Below are 18 crystals that contain strontium, each with its volume per atom, elastic constant C33 and elastic constant C13 as calculated with PET-MAD-S 1.6 in UPET.

```
crystal     structure  volume per atom (Å³)  C33 (GPa)  C13 (GPa)
SrZnAu5         I-4m2                  19.8     166.47      65.11
SrHgF3            R3c                  19.0      40.64      43.05
BaSrHgAs2        P3m1                  30.8      50.25      27.12
SrAgHSe        P4/nmm                  20.0      59.03      33.24
SrHfBr2         P-3m1                  24.8      54.83       7.97
RbSrInP2        P-4m2                  37.4      31.46       8.31
SrHfCl2         P-3m1                  21.4      70.44      16.47
SrAgSi3          I4mm                  19.7     123.28      51.70
SrCaCu2P2       P-3m1                  19.5     102.09      38.21
Sr6GeSN2       P4/mmm                  26.4      98.11      23.42
SrAgSeBr       P4/nmm                  26.2      43.10      27.40
SrHfB2C2        P-3m1                  10.4     305.64     105.42
Sr2TlAsI2       P-6m2                  37.9      48.96      16.44
SrCdF4         P4/nmm                  14.5     152.31      60.82
Sr4CdHgGe2       R-3m                  30.1      69.05      16.86
SrPbF4           R-3m                  16.8     111.45      54.75
BaSrLi2H6      P4/mmm                  11.9      88.90      11.13
SrMoGeO6         P312                  13.3     118.24      59.69
```

The volume per atom ranges from 10.4 Å³ for SrHfB2C2 to 37.9 Å³ for Sr2TlAsI2. Ranking the crystals by volume per atom and by elastic constant C33 gives broadly opposite orders, with a larger volume per atom usually meaning a lower elastic constant C33. Sr6GeSN2 departs from this tendency: its volume per atom is larger than that of SrHgF3 (26.4 Å³ against 19.0 Å³), yet its elastic constant C33 is higher (98.11 GPa against 40.64 GPa).

Whether each of these crystals can actually be made lies outside what such calculations show, and some exist only on paper.